The table lists surface energy, ionisation energy and electron affinity for 13 films that contain arsenic, calculated with PBEsol in Quantum ESPRESSO 7.5.

```
crystal	crystal structure	film	surface energy (J/m²)	ionisation energy (eV)	electron affinity (eV)
Cd2As2O7(110)	C2/m	10.9 Å	0.454	7.27	5.355
Al2Ga3Sb2As3(11-20)	R3m	6.2 Å	0.653	4.97	4.913
Ga2InAs2P(100)	I-4m2	6.1 Å	0.708	4.90	4.856
BAs(110)	zinc blende	8.5 Å	1.692	5.20	4.828
AlGa2As2N(100)	Imm2	3.7 Å	0.628	4.82	4.445
As2Te2S(010)	Cm	5.9 Å	0.337	4.45	4.426
GaInAsN(11-20)	R3m	7.2 Å	0.028	4.56	4.378
Ga5InAs6(10-10)	P31m	18.2 Å	0.572	4.90	4.128
AlIn4AsP4(11-20)	R3m	8.3 Å	0.652	5.28	4.020
LiMgAs(100)	P4/nmm	7.9 Å	0.830	3.46	3.362
BaSrZnAs2(11-20)	P3m1	4.4 Å	0.584	3.04	2.773
Sr3As4(010)	Fdd2	4.4 Å	0.552	3.45	2.391
Ba2PbAs2(100)	Cmc2_1	8.9 Å	0.578	3.10	2.313
```

The highest surface energy belongs to BAs(110), at 1.692 J/m². The lowest surface energy belongs to GaInAsN(11-20), at 0.028 J/m². Ionisation energy and surface energy show no clear relation in this table. The ionisation energy hardly separates BAs(110) (5.20 eV) from AlIn4AsP4(11-20) (5.28 eV), while the surface energy does, at 1.692 J/m² and 0.652 J/m².